## Density, lattice parameter a and formation energy of crystals of space group P-6m2 that contain selenium

Below are 8 crystals of space group P-6m2 that contain selenium. We calculated their density, lattice parameter a and formation energy with optB88-vdW, using CP2K.

```
crystal     density (g/cm³)  a (Å)  formation energy (eV/atom)
Ca4As2Se               2.50   5.02                       -1.17
Mg4As2Se               2.73   4.54                       -0.65
InSe                   5.22   4.10                       -0.53
HfSeS                  6.73   3.60                       -1.44
HfW3Te2Se6             8.50   3.49                       -0.52
TaReSe4                8.60   3.46                       -0.47
W3MoTe2Se6             8.35   3.41                       -0.39
TiMo3Se8               6.11   3.39                       -0.74
```

The lattice parameter a is largest for Ca4As2Se (5.02 Å) and smallest for TiMo3Se8 (3.39 Å). As a rule, a larger lattice parameter a comes with a lower density. There may be exceptions. Not all crystals follow it. HfW3Te2Se6 has a larger lattice parameter a than TiMo3Se8, 3.49 Å versus 3.39 Å. Its density, however, is higher: 8.50 g/cm³ versus 6.11 g/cm³.